### Calculated volume per atom and elastic constant C12 of crystals that contain lithium

Calculated with MACE-MPA-0 in MACE, the volume per atom and elastic constant C12 of 9 crystals that contain lithium are collected in the table below. The mean atomic mass is not a calculated result but follows from the formula.

```
crystal     structure  volume per atom (Å³)  mean atomic mass (u)  C12 (GPa)
Li2ReMoO6         R-3                  11.0                 39.20      80.61
Ca2LiOsO6       Fm-3m                  11.6                 37.33      76.89
Li2Ta3MnO8        R3m                  12.0                 52.83     100.69
KLiTi4O8        F-43m                  12.1                 26.11     116.81
Li2TiAl       Heusler                  14.6                 22.18      33.15
LiAg2Sn       Heusler                  18.4                 85.35      57.06
Li2GaInS4         I-4                  22.0                 40.83      27.22
Li2MgPb      P6_3/mmc                  22.7                 61.35      26.73
Li2CdSiTe4        I-4                  31.7                 83.10      16.44
```

The elastic constant C12 and the volume per atom tend to move in opposite directions: crystals with a higher elastic constant C12 mostly show a smaller volume per atom. Compare KLiTi4O8 and Li2ReMoO6. Although the elastic constant C12 of KLiTi4O8 is higher (116.81 GPa against 80.61 GPa), its volume per atom (12.1 Å³) is larger than the 11.0 Å³ of Li2ReMoO6. The elastic constant C12 ranges from 16.44 GPa for Li2CdSiTe4 to 116.81 GPa for KLiTi4O8.